For 13 crystals of space group Amm2, the density, mean nearest-neighbour distance and density of states near the Fermi level were calculated with LDA, using GPAW 26.7.0. The results are given in the table below. Unlike the other columns, the mean atomic mass comes from the formula alone, not from the calculations.

```
crystal    density (g/cm³)  mean nearest-neighbour distance (Å)  DOS within 0.2 eV of the Fermi level (states/eV per atom)  mean atomic mass (u)
Ir2Ru                19.85                                 2.65                                                       0.97                 161.8
CaHfPt2              13.32                                 2.73                                                       0.51                 152.2
TaWSi2Ge2            10.92                                 2.65                                                       0.25                  94.4
Mg3Hf3Tl2            10.30                                 2.95                                                       0.63                 127.1
WMoSi2Ge2             9.62                                 2.61                                                       0.14                  80.2
HfTiGe2               9.38                                 2.61                                                       0.44                  92.9
Mg3Zr3Tl2             7.54                                 2.95                                                       0.75                  94.4
ZrTiGe2               7.09                                 2.62                                                       0.42                  71.1
TiTaSi4               6.74                                 2.49                                                       0.42                  56.9
YNiC2                 6.20                                 1.80                                                       0.31                  42.9
B4BiP3                5.43                                 1.98                                                       0.02                  43.1
TiNbSi4               5.00                                 2.49                                                       0.41                  42.2
TiCoSi4               4.85                                 2.41                                                       0.54                  36.5
```

The mean atomic mass and the density mostly move in the same direction. A crystal with a higher mean atomic mass usually also has a higher density. Comparing Mg3Zr3Tl2 with WMoSi2Ge2 shows an exception. The mean atomic mass of Mg3Zr3Tl2 is higher (94.4 u against 80.2 u), while its density is lower (7.54 g/cm³ against 9.62 g/cm³). Mg3Zr3Tl2 is less dense than WMoSi2Ge2 even though its atoms are heavier. The reason is that they take up more room, with a volume per atom of 20.799 Å³ against 13.849 Å³. Since density is mean atomic mass divided by volume per atom, the extra volume more than offsets the extra mass.